Properties of crystals of space group P31m that contain phosphorus: lattice parameter a and density

Listed here are 10 crystals of space group P31m that contain phosphorus with their lattice parameter a and density. The values were calculated with PET-OMat-S, using UPET 0.3.1. The mean atomic mass is not a calculated result but follows directly from the formula.

```
crystal,mean atomic mass (u),a (Å),density (g/cm³)
Al6P5N,27.6,6.50,2.45
Al3GaB2P6,29.8,6.31,2.83
AlGa5P6,46.8,6.73,3.72
Al3B3SbP2N3,28.3,5.64,3.74
Ga6P5N,48.9,6.53,4.26
Al2GaIn3As3P3,65.5,7.13,4.35
Al3Ga3Sb3As2P,69.7,7.25,4.42
Ga6As3P2N,59.9,6.67,4.88
Ca3Zn6BiAs3P2,67.2,7.31,5.11
Ca3Zn6Bi2As3P,79.1,7.49,5.64
```

There is a general tendency for the mean atomic mass to be higher in crystals with a larger lattice parameter a. The tendency does not hold for Al6P5N and Al3GaB2P6. With a lattice parameter a of 6.50 Å, Al6P5N exceeds Al3GaB2P6 (6.31 Å), while its mean atomic mass of 27.6 u is lower than the 29.8 u of Al3GaB2P6.

The lattice parameters a of Al6P5N and Ga6P5N, 6.50 Å and 6.53 Å, are nearly equal, whereas their mean atomic masses, 27.6 u and 48.9 u, are distinctly apart. The lattice parameter a ranges from 5.64 Å for Al3B3SbP2N3 to 7.49 Å for Ca3Zn6Bi2As3P. Splitting the table gives a mean lattice parameter a of 7.17 Å for the 5 crystals that contain arsenic and of 6.34 Å for all others.